## Table of gap between filled and empty levels and maximum atomic spin moment for point defects in crystals that contain silicon

The table listed the gap between filled and empty levels and maximum atomic spin moment of 10 point defects in crystals that contain silicon, calculated with TPSS in VASP. Structural relaxation had been carried out earlier with a different method, PBEsol.

```
crystal    crystal structure                                                                                defect  gap between filled and empty levels (eV)  max. spin moment of an atom (μB)
Si2GeN4               P2_1/m                                                             S-doped, cell of 28 atoms                                      0.13                               0.1
TiSiC2                  P3m1                                                             V-doped, cell of 36 atoms                                      0.00                               0.1
HfSiO4                 F-43m                                                            Al-doped, cell of 24 atoms                                      0.00                               0.1
SiGeSnN4                  Cc                                                            Ga-doped, cell of 28 atoms                                      0.00                               0.1
Si3Ge3N8                  C2                                             N vacancy (site 3 of 4), cell of 27 atoms                                      0.47                               0.2
SiC3                     R3m  C vacancy (next to 4 C), −0.75% biaxial strain in the (0001) plane, cell of 27 atoms                                      0.00                               0.3
Si3GeO8                  P-4                                                             B-doped, cell of 24 atoms                                      0.49                               0.4
Si3N4                  I-43d                                                          Si vacancy, cell of 27 atoms                                      0.08                               0.5
Co4Si3Ge                  R3                                                          Ge vacancy, cell of 31 atoms                                      0.00                               0.5
ZrHfSi2O8              I-4m2                                            Si vacancy (site 1 of 2), cell of 35 atoms                                      0.06                               0.7
```

Taken separately, the 5 crystals that contain germanium averaged 0.22 eV in gap between filled and empty levels, while the others averaged 0.03 eV. The gap between filled and empty levels of a crystal here gave no useful indication of its maximum atomic spin moment.